**Computed values for films with (100) faces that contain silicon: work function and density of states near the Fermi level**

The table lists the work function and density of states near the Fermi level of 7 films with (100) faces that contain silicon. All values were calculated with PW91 in VASP 6.6.1. Relaxation of the structures was done beforehand, with PBE.

```
crystal           crystal structure                    film  work function (eV)  DOS within 0.2 eV of the Fermi level (states/eV per atom)
YNi2Si2(100)                 I4/mmm                   4.0 Å                4.30                                                       0.80
TiSiGe(100)                    Fdd2                   6.2 Å                4.06                                                       0.80
NiSi(100)                      Pmmn                   9.0 Å                4.81                                                       0.39
NiPdSiGe(100)                Pmn2_1                   5.2 Å                4.50                                                       0.42
Ti2SiGe3(100)                    C2                   6.5 Å                4.29                                                       0.68
PdSi(100)                      Pnma                   8.4 Å                4.84                                                       0.37
Pt6Si3GeSn2(100)                  –  8 Å, Sn at the surface                4.34                                                       0.36
```

When the crystals are compared, a higher density of states near the Fermi level is usually matched by a smaller work function. One exception is NiSi(100) compared with Pt6Si3GeSn2(100): NiSi(100) has the higher density of states near the Fermi level of the two (0.39 states/eV per atom against 0.36 states/eV per atom), yet its work function is larger (4.81 eV against 4.34 eV).